This table gives the distance to the site's neighbours and change in volume per atom of 15 platinum-doped crystals. Every value was computed with PET-OMat-S using UPET.

```
crystal     crystal structure                      defect  mean distance to neighbours (Å)  change in volume (%)
CaZnNiP2                I-4m2  Pt-doped, cell of 25 atoms                           2.5412                 3.322
Ir                        fcc  Pt-doped, cell of 27 atoms                           2.7635                 0.269
Al4CuIr                  R-3m  Pt-doped, cell of 24 atoms                           2.5633                 0.210
Pd                        fcc  Pt-doped, cell of 27 atoms                           2.7879                -0.023
SrTiO3       cubic perovskite  Pt-doped, cell of 40 atoms                           2.0037                 0.438
LiFeP                  P4/nmm  Pt-doped, cell of 24 atoms                           2.3635                 2.338
TiAu2                  I4/mmm  Pt-doped, cell of 27 atoms                           2.8082                -0.425
RbLiSe                 P4/nmm  Pt-doped, cell of 24 atoms                           2.7090                -0.049
Al3FeCo4                Im-3m  Pt-doped, cell of 32 atoms                           2.5571                 1.216
Li2MnF5                  C2/c  Pt-doped, cell of 32 atoms                           1.9930                 1.582
ThNi2             cubic Laves  Pt-doped, cell of 24 atoms                           2.6568                 1.575
Li3MnO2F2                Cmmm  Pt-doped, cell of 32 atoms                           2.0115                 4.562
PbTe                rock salt  Pt-doped, cell of 32 atoms                           2.8696                -3.020
Co3W                 P6_3/mmc  Pt-doped, cell of 24 atoms                           2.5973                 2.219
CoPdIr2Si8               Cmmm  Pt-doped, cell of 24 atoms                           2.5116                 0.396
```

In general, a larger distance to the site's neighbours goes with a smaller change in volume per atom in this table. For Pt-doped CaZnNiP2 (distance to the site's neighbours 2.5412 Å, change in volume per atom 3.322 %) and Pt-doped SrTiO3 (distance to the site's neighbours 2.0037 Å, change in volume per atom 0.438 %), the tendency fails: the larger distance to the site's neighbours belongs to Pt-doped CaZnNiP2, yet its change in volume per atom is larger. Values of distance to the site's neighbours range from 1.9930 Å for Pt-doped Li2MnF5 up to 2.8696 Å for Pt-doped PbTe. Splitting the table, the 4 crystals that contain lithium average 2.2692 Å in distance to the site's neighbours, while the others average 2.6055 Å. Pt-doped SrTiO3 and Pt-doped Li3MnO2F2 have nearly the same distance to the site's neighbours (2.0037 Å and 2.0115 Å) but clearly different change in volume per atom: 0.438 % against 4.562 %.